### Point defects in crystals that contain germanium: calculated distance to the site's neighbours, change in volume per atom and density of states near the Fermi level

For 13 point defects in crystals that contain germanium, the table lists the distance to the site's neighbours, change in volume per atom and density of states near the Fermi level as computed with PBEsol. I ran all calculations in GPAW.

\begin{tabular}{lrrrrr}
\hline
crystal & crystal structure & defect & mean distance to neighbours (Å) & change in volume (\%) & DOS within 0.4 eV of the Fermi level (states/eV per atom) \\
\hline
Si4Ge3C & R3m & P-doped, cell of 32 atoms & 1.851 & -0.399 & 0.13 \\
Si3GeC2 & Imm2 & 10\% B & 1.979 & 1.515 & 0.09 \\
Si2GeSnC2 & Cm & 12.5\% B & 2.064 & 0.876 & 0.14 \\
Ge3C & P-4m2 & 4.17\% Ga & 2.131 & 0.007 & 0.11 \\
Ge7C & P-3m1 & 16.7\% B & 2.251 & 0.081 & 0.12 \\
Si2GeC & Pmm2 & Li-doped, cell of 32 atoms & 2.372 & -4.264 & 0.28 \\
Si3Ge7C6 & Cm & 8.33\% P & 2.384 & 4.123 & 0.15 \\
Si2Ge3Pb & Cm & 12.5\% Al & 2.472 & 0.447 & 0.15 \\
Fe2GeSn & P-6m2 & 16.7\% Ga & 2.609 & -1.680 & 0.76 \\
BaGe5 & Imma & 10\% As & 2.651 & 1.078 & 0.32 \\
MoGe2 & Pnma & 25\% W & 2.664 & 0.162 & 0.14 \\
Si5Ge6Pb & P3m1 & 6.67\% Bi & 2.742 & 2.682 & 0.17 \\
Li2AlGa2Ge & Cm & Pb-doped, cell of 24 atoms & 2.862 & 3.619 & 0.22 \\
\hline
\end{tabular}

I observe a tendency for the density of states near the Fermi level to increase along with the distance to the site's neighbours, with some exceptions. An exception is found for MoGe2 with 25% W and Li-doped Si2GeC: the distance to the site's neighbours of MoGe2 with 25% W is larger (2.664 Å against 2.372 Å), yet its density of states near the Fermi level is lower (0.14 states/eV per atom against 0.28 states/eV per atom). I find the largest distance to the site's neighbours for Pb-doped Li2AlGa2Ge and the smallest for P-doped Si4Ge3C, at 2.862 Å and 1.851 Å respectively. Averaged over the 7 crystals that contain carbon, the distance to the site's neighbours is 2.147 Å. The remaining crystals average 2.667 Å.